## Densities of states near the Fermi level of crystals of space group P4/mmm

Below are 8 crystals of space group P4/mmm with their densities of states near the Fermi level. The values come from r2SCAN calculations run in VASP 6.6.1. Relaxation of the structures was done earlier, using PBEsol. No calculation lies behind the mean atomic mass. It follows directly from the formula.

| crystal | DOS within 0.2 eV of the Fermi level (states/eV per atom) | mean atomic mass (u) |
|---|---|---|
| MgSnS2 | 0.028 | 51.8 |
| BaFe2SnO6 | 0.367 | 46.4 |
| BaSn2PbSe6 | 0.371 | 105.6 |
| SrSn2PbSe6 | 0.395 | 100.6 |
| CaSn2PbSe6 | 0.405 | 95.9 |
| TiCo6Mo | 0.692 | 62.2 |
| AlFe2Ir | 0.697 | 82.7 |
| FeNi5Pt2 | 0.910 | 92.4 |

- At one end of the density of states near the Fermi level column stands FeNi5Pt2 with 0.910 states/eV per atom. At the other end stands MgSnS2 with 0.028 states/eV per atom.
- No clear trend links the densities of states near the Fermi level to the mean atomic masses in these data.
- Down the group, the density of states near the Fermi level falls at each step: CaSn2PbSe6 0.405 states/eV per atom, SrSn2PbSe6 0.395 states/eV per atom, BaSn2PbSe6 0.371 states/eV per atom.

Calculations of this kind do not show whether all of these crystals can be made. Some of them exist only on paper.